# Substitution energy, density of states near the Fermi level and distance to the site's neighbours of point defects in crystals that contain tin

The substitution energy, density of states near the Fermi level and distance to the site's neighbours shown for these 15 point defects in crystals that contain tin are calculated values, obtained with PBEsol in the unnamed code.

\begin{tabular}{lrrrrr}
\hline
crystal & crystal structure & defect & substitution energy (eV) & DOS within 0.4 eV of the Fermi level (states/eV per atom) & mean distance to neighbours (Å) \\
\hline
Sr2RuSnO6 & I4/m & Ga-doped, cell of 40 atoms & -3.08 & 0.3 & 1.993 \\
Y2Al3SiSn & Cm & As-doped, cell of 28 atoms & -0.92 & 0.3 & 2.857 \\
Cu5AgSn2 & Amm2 & Li-doped, cell of 32 atoms & -0.71 & 0.3 & 2.757 \\
MgSnAs2 & R3m & Te-doped, cell of 28 atoms & -0.46 & 0.1 & 2.780 \\
NiCu2SnSe4 & I-4 & Ga-doped, cell of 32 atoms & -0.45 & 0.6 & 2.444 \\
Si3Ge3Sn2 & Cm & Ga-doped, cell of 32 atoms & -0.09 & 0.1 & 2.466 \\
Cu3Sn & P6\_3/mmc & Zn-doped, cell of 24 atoms & 0.02 & 0.3 & 2.622 \\
SiGeSn2 & P3m1 & As-doped, cell of 32 atoms & 0.06 & 0.2 & 2.697 \\
CuSn & NiAs type & Al-doped, cell of 32 atoms & 0.08 & 0.3 & 2.605 \\
Ba5Ga5Sn & P-6m2 & Y-doped, cell of 33 atoms & 0.20 & 0.4 & 3.410 \\
AuSn & NiAs type & Cu-doped, cell of 32 atoms & 0.31 & 0.3 & 2.747 \\
GaCu6Sn & P-6m2 & Hg-doped, cell of 48 atoms & 0.58 & 0.3 & 2.721 \\
In3Au2Sn & R3m & As-doped, cell of 24 atoms & 0.67 & 0.4 & 2.805 \\
Li7Sn2 & Cmmm & Cd-doped, cell of 36 atoms & 1.49 & 0.2 & 3.054 \\
Si2GeSnC2 & Imm2 & Sb-doped, cell of 30 atoms & 2.44 & 0.3 & 2.116 \\
\hline
\end{tabular}

In this table, distance to the site's neighbours and substitution energy show no clear relation. The highest substitution energy in the table belongs to Sb-doped Si2GeSnC2, at 2.44 eV, and the lowest substitution energy to Ga-doped Sr2RuSnO6, at -3.08 eV. The defect energies are for neutral defects, with atoms exchanged with the pure elements.